## Crystals of three elements: maximum atomic spin moments

For 10 crystals of three elements, I give the maximum atomic spin moments below. These are calculated values, obtained with LAK as implemented in VASP 6.6.1. The crystal structures were relaxed beforehand with PBE+D3(BJ). The mean atomic mass needs no calculation. It is fixed by the formula.

```
crystal   structure  mean atomic mass (u)  max. spin moment of an atom (μB)
MoSbF         P-6m2                 78.90                              1.85
TaVS4         P-6m2                 60.02                              1.04
Fe4Te3Se       P4mm                 85.64                              2.80
VMoS4         P-3m1                 45.86                              0.98
MnBi2Te4       R-3m                140.47                              4.33
VPtTe4         P2/m                126.07                              1.87
TiReSe4       P-6m2                 91.66                              1.02
VMoS4         P-6m2                 45.86                              0.99
VPtSe4         P2/m                 93.65                              1.58
VPtS4          P2/m                 62.38                              1.30
```

The largest maximum atomic spin moment in the table belongs to MnBi2Te4, at 4.33 μB, and the smallest to VMoS4 (P-3m1), at 0.98 μB. As a rule, the maximum atomic spin moment is larger where the mean atomic mass is higher, with some exceptions. TiReSe4 and MoSbF do not fit the tendency. With 91.66 u against 78.90 u, TiReSe4 has the higher mean atomic mass, while its maximum atomic spin moment of 1.02 μB is smaller than the 1.85 μB of MoSbF. VPtSe4 compared with Fe4Te3Se is a further case. Its mean atomic mass is higher (93.65 u vs. 85.64 u), and its maximum atomic spin moment is nevertheless smaller (1.58 μB vs. 2.80 μB). The series VPtS4 1.30 μB, VPtSe4 1.58 μB, VPtTe4 1.87 μB varies a single element down its group. The maximum atomic spin moment rises throughout. The crystals that contain tellurium, 3 in number, average 3.00 μB in maximum atomic spin moment, while the rest average 1.25 μB.